This table lists the density and volume per atom of 9 crystals of two elements, calculated with PBEsol in the unnamed code. Unlike the other columns, the mean atomic mass is obtained from the formula alone.

| crystal | mean atomic mass (u) | density (g/cm³) | volume per atom (Å³) |
|---|---|---|---|
| Cu2O (Cmcm) | 47.7 | 6.196 | 12.78 |
| MoO3 (Pnma) | 36.0 | 4.593 | 13.01 |
| CaO (rock salt) | 28.0 | 3.438 | 13.54 |
| PdRu (WC type) | 103.7 | 12.385 | 13.91 |
| PtSi (Pnma) | 111.6 | 12.443 | 14.89 |
| ZnAu (P4/nmm) | 131.2 | 13.837 | 15.74 |
| Pd3Sn4 (C2/m) | 113.4 | 9.336 | 20.18 |
| SiSn (P6_3mc) | 73.4 | 4.528 | 26.92 |
| ZnTe (wurtzite) | 96.5 | 5.742 | 27.91 |

The density ranges from 3.438 g/cm³ for CaO to 13.837 g/cm³ for ZnAu. As a tendency, the mean atomic mass is higher for crystals whose density is higher. Cu2O and SiSn run against the tendency: with a density of 6.196 g/cm³ against 4.528 g/cm³, Cu2O has the higher density, whereas its mean atomic mass, 47.7 u against 73.4 u, is lower. Compared with Cu2O, SiSn has heavier atoms, yet a lower density. The explanation is its volume per atom of 26.92 Å³, which exceeds the 12.78 Å³ of Cu2O. Separating the 3 crystals that contain oxygen from the others gives mean values of the density of 4.742 g/cm³ and 9.712 g/cm³, respectively.